## Calculated effective hole mass and band gap of crystals that contain scandium

Take 7 crystals that contain scandium. Their effective hole mass and band gap, as listed below, were obtained from PW91 calculations in SIESTA. All structures had already been relaxed with PBE. The values here were calculated on those structures. The mean atomic mass is given by the composition. The calculations do not produce it.

| crystal | structure | hole mass (mₑ) | mean atomic mass (u) | band gap (eV) |
|---|---|---|---|---|
| ScAl2GaIn2N6 | Cm | 1.0 | 40 | 1.52 |
| Sc4Ti3O12 | R-3 | 1.0 | 27 | 2.64 |
| ScAl3In2N6 | Cm | 1.1 | 37 | 1.76 |
| ScAlGaInS6 | R3 | 1.2 | 45 | 1.55 |
| LaScO3 | P6_3/mmc | 1.9 | 46 | 3.25 |
| LaYSc2O6 | P-6m2 | 2.0 | 41 | 3.17 |
| MgSc6HfO12 | C2 | 2.9 | 33 | 3.88 |

Put the band gap next to the effective hole mass. Where the band gap is larger, the effective hole mass is mostly larger as well. Not every pair follows this. For Sc4Ti3O12, the band gap is 2.64 eV, above the 1.55 eV of ScAlGaInS6. But the effective hole mass of Sc4Ti3O12 is 1.0 mₑ, which is smaller than the 1.2 mₑ of ScAlGaInS6. Now split the table. 3 crystals contain indium. Their mean effective hole mass is 1.1 mₑ. The others average 1.9 mₑ.